I calculated the volume per atom and density of 13 crystals that contain selenium with PBEsol, using GPAW, and collected the results in the following table.

| crystal | structure | volume per atom (Å³) | density (g/cm³) |
|---|---|---|---|
| Na3AlSiSe | Ima2 | 24.5 | 2.3 |
| LiY3Se2S3 | P-62m | 33.7 | 2.9 |
| Li2Ga2Se3S | Cm | 22.2 | 3.9 |
| Be4TeSe3 | P-43m | 18.2 | 4.6 |
| GeSnSeS | Cm | 23.4 | 5.4 |
| MnNiSeS | Pmc2_1 | 17.0 | 5.5 |
| Sn4SeS3 | Pmmm | 24.3 | 5.6 |
| CuSbSe2 | R3m | 25.0 | 5.7 |
| CdCuAgSnSe4 | I-4 | 25.5 | 5.8 |
| Ag6AsPSe8 | Pm | 23.7 | 6.1 |
| In2AgBiSe2 | I-4m2 | 30.5 | 6.4 |
| Mn2TeSe | P-6m2 | 19.5 | 6.7 |
| TaInSe2 | P-6m2 | 22.9 | 8.2 |

No clear relation between volume per atom and density could be seen in this table. The density was found by dividing the mean atomic mass by the volume per atom. With the mass in u and the volume in Å³, the result was multiplied by 1.6605 to give g/cm³. Na3AlSiSe (24.5 Å³) and Sn4SeS3 (24.3 Å³) were nearly matched in volume per atom, but not in density, where Na3AlSiSe had 2.3 g/cm³ and Sn4SeS3 had 5.6 g/cm³. Of all the crystals in the table, LiY3Se2S3 had the largest volume per atom (33.7 Å³), and MnNiSeS had the smallest volume per atom (17.0 Å³).